This table lists the maximum gap near the Fermi level and maximum atomic spin moment of 16 point defects in crystals that contain gallium. We calculate all values with PBEsol in VASP.

```json
[
  {"crystal": "ScGa2InO6", "crystal structure": "R3", "defect": "8.33% N", "max. gap near the Fermi level (eV)": 1.63, "max. spin moment of an atom (μB)": 0.51},
  {"crystal": "Al2GaInN4", "crystal structure": "P-42m", "defect": "In vacancy, cell of 31 atoms", "max. gap near the Fermi level (eV)": 1.19, "max. spin moment of an atom (μB)": 0.43},
  {"crystal": "GaAlN2", "crystal structure": "Cm", "defect": "Ga vacancy (site 1 of 3), cell of 35 atoms", "max. gap near the Fermi level (eV)": 2.23, "max. spin moment of an atom (μB)": 0.43},
  {"crystal": "GaAl3N4", "crystal structure": "P-42m", "defect": "Ga vacancy, −3% biaxial strain in the (001) plane, cell of 31 atoms", "max. gap near the Fermi level (eV)": 2.48, "max. spin moment of an atom (μB)": 0.42},
  {"crystal": "GaN", "crystal structure": "zinc blende", "defect": "Ga vacancy, cell of 31 atoms", "max. gap near the Fermi level (eV)": 1.29, "max. spin moment of an atom (μB)": 0.42},
  {"crystal": "Al4GaN5", "crystal structure": "R3m", "defect": "Ga vacancy, cell of 39 atoms", "max. gap near the Fermi level (eV)": 1.46, "max. spin moment of an atom (μB)": 0.41},
  {"crystal": "ScAlGa2N4", "crystal structure": "P-42m", "defect": "12.5% C", "max. gap near the Fermi level (eV)": 1.46, "max. spin moment of an atom (μB)": 0.35},
  {"crystal": "ScGaO3", "crystal structure": "R32", "defect": "Ga vacancy, cell of 39 atoms", "max. gap near the Fermi level (eV)": 3.71, "max. spin moment of an atom (μB)": 0.34},
  {"crystal": "Al3GaO6", "crystal structure": "R3", "defect": "Al vacancy (site 2 of 3), cell of 39 atoms", "max. gap near the Fermi level (eV)": 4.52, "max. spin moment of an atom (μB)": 0.34},
  {"crystal": "MgScGaSnN4", "crystal structure": "Pm", "defect": "C-doped, +3.6% biaxial strain in the (100) plane, cell of 32 atoms", "max. gap near the Fermi level (eV)": 0.38, "max. spin moment of an atom (μB)": 0.33},
  {"crystal": "Sc2Ga5InN8", "crystal structure": "P-42m", "defect": "N interstitial, cell of 33 atoms", "max. gap near the Fermi level (eV)": 0.62, "max. spin moment of an atom (μB)": 0.27},
  {"crystal": "Ga2InN3", "crystal structure": "I-4m2", "defect": "N interstitial, +2% biaxial strain in the (001) plane, cell of 31 atoms", "max. gap near the Fermi level (eV)": 0.82, "max. spin moment of an atom (μB)": 0.25},
  {"crystal": "Mg2GaCuSe4", "crystal structure": "I-42m", "defect": "Cl-doped, cell of 40 atoms", "max. gap near the Fermi level (eV)": 0.59, "max. spin moment of an atom (μB)": 0.23},
  {"crystal": "GaS", "crystal structure": "–", "defect": "Ga-on-S antisite, sheet, cell of 36 atoms", "max. gap near the Fermi level (eV)": 1.21, "max. spin moment of an atom (μB)": 0.14},
  {"crystal": "Al2GaInO6", "crystal structure": "R3", "defect": "Cd-doped, cell of 40 atoms", "max. gap near the Fermi level (eV)": 2.63, "max. spin moment of an atom (μB)": 0.11},
  {"crystal": "AlGaCl6", "crystal structure": "–", "defect": "Zn-doped, sheet, cell of 32 atoms", "max. gap near the Fermi level (eV)": 3.75, "max. spin moment of an atom (μB)": 0.08}
]
```

At 0.51 μB, the maximum atomic spin moment of ScGa2InO6 with 8.33% N is the largest in the table. Zn-doped AlGaCl6 sits at the other end with 0.08 μB. We see no clear link between the maximum atomic spin moment and the maximum gap near the Fermi level across this table. The 9 crystals that contain nitrogen have a mean maximum atomic spin moment of 0.37 μB. The others average 0.25 μB.